The table lists distance to the site's neighbours and change in volume per atom for 15 point defects in crystals that contain oxygen. All values were calculated with PET-OMat-S in UPET.

| crystal | crystal structure | defect | mean distance to neighbours (Å) | change in volume (%) |
|---|---|---|---|---|
| NaCoO2 | R-3m | 25% Cl | 2.59 | 29.585 |
| Ba3ZrTi2O9 | Amm2 | 11.1% P | 2.57 | 10.836 |
| SrZrO3 | Pnma | Se-doped, cell of 40 atoms | 2.51 | 3.679 |
| MgBi2O6 | P4_2/mnm | Cl-doped, cell of 36 atoms | 2.50 | 3.529 |
| InGaZnO4 | R3m | Sb-doped, cell of 28 atoms | 2.19 | 4.613 |
| ScGaO3 | R3c | Sn-doped, cell of 40 atoms | 2.10 | 1.693 |
| SrFe2P4O14 | P-1 | Mn-doped, cell of 42 atoms | 2.07 | 0.160 |
| Sr2TaAlO6 | C2/m | Mg-doped, cell of 40 atoms | 2.04 | 1.765 |
| Zr3HfO8 | Immm | V-doped, cell of 24 atoms | 2.02 | -2.513 |
| ZnCdO2 | Pmn2_1 | Cu-doped, cell of 32 atoms | 2.01 | -0.275 |
| ScAl2InO6 | R3 | Co-doped, cell of 40 atoms | 1.97 | 0.156 |
| W3MoO12 | Pmm2 | Nb-doped, cell of 32 atoms | 1.97 | 1.088 |
| CaZrTa2O8 | C2 | Mo-doped, cell of 24 atoms | 1.91 | -0.156 |
| ZrHf3O8 | P-42m | Ti-doped, cell of 24 atoms | 1.88 | -2.143 |
| Zn4SiGeO8 | P3m1 | N-doped, cell of 28 atoms | 1.72 | -0.375 |

- At the top of the range in change in volume per atom stands NaCoO2 with 25% Cl with 29.585 %. At the bottom stands V-doped Zr3HfO8 with -2.513 %.
- On the whole, distance to the site's neighbours follows change in volume per atom: where the change in volume per atom is larger, the distance to the site's neighbours tends to be larger.
- Compare Mo-doped CaZrTa2O8 with V-doped Zr3HfO8. Mo-doped CaZrTa2O8 has the larger change in volume per atom, -0.156 % against -2.513 %, and still its distance to the site's neighbours of 1.91 Å is smaller than the 2.02 Å of V-doped Zr3HfO8.